Using VASP at the PBE+D3(BJ) level, we calculated the maximum shift of a host atom and outward shift of the neighbours of 17 point defects in crystals that contain molybdenum. The values are listed below.

```
crystal      crystal structure                                                                                 defect  max. shift of a host atom (Å)  mean outward shift of neighbours (Å)
WMoTeSe3                  P3m1                                      Mo-on-W antisite (next to 6 Se), cell of 36 atoms                            0.0                                  0.00
WMoS4                      R3m                                                      S-on-W antisite, cell of 24 atoms                            0.1                                  0.03
TiMoSe3S                  P3m1                                                            S vacancy, cell of 23 atoms                            0.1                                 -0.01
Mo2TeSe3                  P3m1   Se vacancy (site 3 of 3), −1.5% biaxial strain in the (0001) plane, cell of 23 atoms                            0.1                                 -0.06
W3MoSe8                  P-6m2                                             Se vacancy (site 1 of 4), cell of 35 atoms                            0.1                                 -0.08
NbMoSe4                  P-6m2                                                    Mo-on-Nb antisite, cell of 24 atoms                            0.1                                 -0.04
Mo4Se7S                   P3m1                                             Mo vacancy (site 1 of 4), cell of 35 atoms                            0.0                                 -0.04
TaMoTe2S2                P-6m2                                                    Te-on-Ta antisite, cell of 24 atoms                            0.2                                  0.15
Mo4TeSe3S4                P3m1                                       Se-on-S antisite (site 4 of 4), cell of 36 atoms                            0.0                                  0.04
MoSeS                    P-6m2  Mo vacancy (next to 6 Se), +0.8% biaxial strain in the (0001) plane, cell of 23 atoms                            0.1                                 -0.08
Mo2Te2SeS                 P3m1                                                            S vacancy, cell of 23 atoms                            0.1                                  0.00
WMoTeS3                   P3m1                                              S vacancy (site 1 of 3), cell of 23 atoms                            0.0                                 -0.01
NbWMo2S8                  Pmm2                                      Nb-on-Mo antisite (site 1 of 2), cell of 24 atoms                            0.0                                  0.03
Mo3SnS8                  P-6m2                                              S vacancy (site 3 of 4), cell of 35 atoms                            0.1                                  0.02
ZrMoS4                   P-6m2                                             S vacancy (next to 3 Mo), cell of 23 atoms                            0.2                                  0.01
WMoTe2S2                 P-6m2                                                      S-on-W antisite, cell of 24 atoms                            0.1                                  0.06
Mo4Te2Se3S3                 Pm                                             Se vacancy (site 1 of 3), cell of 23 atoms                            0.1                                 -0.03
```

The maximum shift of a host atom and the outward shift of the neighbours do not appear to be related in any clear way for these crystals.